## Calculated interlayer binding energy, mean nearest-neighbour distance and layer spacing for sheets that contain tellurium

Listed below are 9 sheets that contain tellurium. Their interlayer binding energy, mean nearest-neighbour distance and layer spacing were calculated in CP2K with LDA.

<table>
<tr><th>crystal</th><th>form</th><th>binding energy of the two layers (J/m²)</th><th>mean nearest-neighbour distance (Å)</th><th>layer spacing (Å)</th></tr>
<tr><td>TiTe2</td><td>turned 180°, Te over a deeper Te</td><td>0.26</td><td>2.7302</td><td>6.676</td></tr>
<tr><td>TiTeSe</td><td>parallel, Se over Te</td><td>0.14</td><td>2.5804</td><td>6.921</td></tr>
<tr><td>MoTe2</td><td>turned 180°, Te over Mo</td><td>0.26</td><td>2.7069</td><td>6.936</td></tr>
<tr><td>MoTeSe</td><td>turned 180°, Te over Se</td><td>0.12</td><td>2.5827</td><td>7.329</td></tr>
<tr><td>VTe2</td><td>turned 180°, Te over Te</td><td>0.13</td><td>2.6709</td><td>7.431</td></tr>
<tr><td>InTe</td><td>turned 180°, Te over a hollow</td><td>0.17</td><td>2.7846</td><td>8.566</td></tr>
<tr><td>Bi2Te3</td><td>parallel, Te over a deeper Te</td><td>0.30</td><td>3.0767</td><td>10.062</td></tr>
<tr><td>GeBi2Te4</td><td>parallel, Te over a deeper Te</td><td>0.28</td><td>2.9960</td><td>13.710</td></tr>
<tr><td>Sc2GeTe2Se2</td><td>parallel, Se over Te</td><td>0.11</td><td>2.6793</td><td>14.223</td></tr>
</table>

On the whole, the higher the interlayer binding energy, the larger the mean nearest-neighbour distance. TiTeSe and Sc2GeTe2Se2 go against this. TiTeSe has the higher interlayer binding energy (0.14 J/m² against 0.11 J/m²) but a smaller mean nearest-neighbour distance (2.5804 Å against 2.6793 Å). Of all entries, Bi2Te3 has the largest mean nearest-neighbour distance and TiTeSe the smallest mean nearest-neighbour distance, with 3.0767 Å and 2.5804 Å.